This table presents the band gaps of 13 crystals of space group P-4m2. The values were computed with PBEsol using SIESTA 5.4.2. Before the calculations, the structures were relaxed with PBE. The mean atomic mass is obtained from the formula, not from the computational results.

| crystal | band gap (eV) | mean atomic mass (u) |
|---|---|---|
| Zr2TiSiO8 | 1.880 | 32.2 |
| ScNbO4 | 1.783 | 33.6 |
| Zr2TiGeO8 | 1.110 | 35.9 |
| ZrGe3O8 | 1.932 | 36.4 |
| YNbO4 | 1.582 | 41.0 |
| Zr2HfTiO8 | 2.286 | 44.7 |
| HfTiO4 | 2.343 | 48.4 |
| LaNbO4 | 1.284 | 49.3 |
| Ta2MoSiO8 | 0.000 | 51.2 |
| Mn3AgN | 0.000 | 57.3 |
| LuSbN2F2 | 0.264 | 60.5 |
| Ti2NiPtSi2 | 0.508 | 67.6 |
| Nb6GaSb | 0.000 | 93.6 |

Replacing one element by its heavier congeners gives ScNbO4 1.783 eV, YNbO4 1.582 eV, LaNbO4 1.284 eV, and the band gap decreases each time. A larger band gap is usually accompanied by a lower mean atomic mass in this table. Not every pair follows the trend. HfTiO4, whose band gap is larger than that of ScNbO4 (2.343 eV versus 1.783 eV), has a mean atomic mass of 48.4 u, which is higher than the 33.6 u found for ScNbO4. A further counterexample is provided by Zr2HfTiO8 and Zr2TiGeO8. Although the band gap of Zr2HfTiO8 is larger (2.286 eV against 1.110 eV), its mean atomic mass is higher, at 44.7 u as opposed to 35.9 u for Zr2TiGeO8. For the 9 crystals that contain oxygen, the band gap averages 1.578 eV. The other crystals have a mean value of 0.193 eV. The calculations say nothing about whether all of these crystals can be prepared, and some of them have so far existed only on paper.